Ionisation energy, band gap and electron affinity of films with (11-20) faces

The values below are calculated with PBEsol in GPAW 26.7.0 and cover the ionisation energy, band gap and electron affinity of 12 films with (11-20) faces. All crystal structures are relaxed beforehand with LDA.

```
crystal	crystal structure	film	ionisation energy (eV)	band gap (eV)	electron affinity (eV)
Na2YSbF8(11-20)	–	8 Å, Sb at the surface	6.48	4.74	1.7
LiGaO2(11-20)	R-3m	7.2 Å	5.77	2.59	3.2
CsICl2(11-20)	R-3m	6.0 Å	5.99	2.29	3.7
Al2AsP(11-20)	P3m1	3.9 Å	5.86	2.06	3.8
CdPbTeSe(11-20)	R3m	4.2 Å	4.91	1.38	3.5
LiZnSb(11-20)	P6_3mc	4.3 Å	4.29	0.95	3.3
AlInSbP(11-20)	R3m	8.4 Å	4.86	0.92	3.9
Al2GaP3(11-20)	P3m1	9.6 Å	5.51	0.90	4.6
Ga2SbP(11-20)	R3m	8.1 Å	4.80	0.87	3.9
GaInN2(11-20)	P3m1	8.3 Å	5.39	0.81	4.6
ZnCdO2(11-20)	R3m	10.0 Å	5.66	0.69	5.0
BiSb(11-20)	R3m	6.6 Å	4.37	0.22	4.1
```

With 4.74 eV, Na2YSbF8(11-20) tops the table in band gap, and BiSb(11-20) comes last with 0.22 eV. In most cases, the crystal with the larger band gap has the smaller electron affinity. Compared with LiZnSb(11-20), CsICl2(11-20) has a larger band gap (2.29 eV against 0.95 eV) but a larger electron affinity (3.7 eV against 3.3 eV), contrary to the trend.